# Values of formation energy and bulk modulus for a set of crystals of three elements

The table lists formation energy and bulk modulus for 8 crystals of three elements. I calculated every value with SevenNet-0, running SevenNet.

```
crystal    structure  formation energy (eV/atom)  bulk modulus (GPa)
Cr2WB3          C2/m                      -0.553              316.74
Rb2Ba3Sr3        R3m                       0.114               16.83
CuSbTe2        P-4m2                      -0.093               41.97
Ta2NbN3          P-6                      -0.952              292.09
Al2GaNi2        P3m1                      -0.561              131.63
Mn2AlSb         P2_1                      -0.053               77.70
MnCoB2        Pmn2_1                      -0.424              249.10
Si2Sb2O7       Fd-3m                      -1.813              232.91
```

The highest formation energy belongs to Rb2Ba3Sr3 (0.114 eV/atom), while Si2Sb2O7 has the lowest (-1.813 eV/atom). Broadly speaking, a crystal with a higher formation energy has a lower bulk modulus, but the pattern is not strict. Compare Cr2WB3 with Si2Sb2O7. The formation energy of Cr2WB3 is higher (-0.553 eV/atom against -1.813 eV/atom), and still its bulk modulus of 316.74 GPa is higher than that of Si2Sb2O7, which is 232.91 GPa. MnCoB2 and Al2GaNi2 are another exception: MnCoB2 has the higher formation energy (-0.424 eV/atom against -0.561 eV/atom), yet its bulk modulus is higher than that of Al2GaNi2 (249.10 GPa against 131.63 GPa). Although Cr2WB3 and Al2GaNi2 are nearly matched in formation energy (-0.553 eV/atom and -0.561 eV/atom), their bulk modulus is quite different, 316.74 GPa for Cr2WB3 and 131.63 GPa for Al2GaNi2.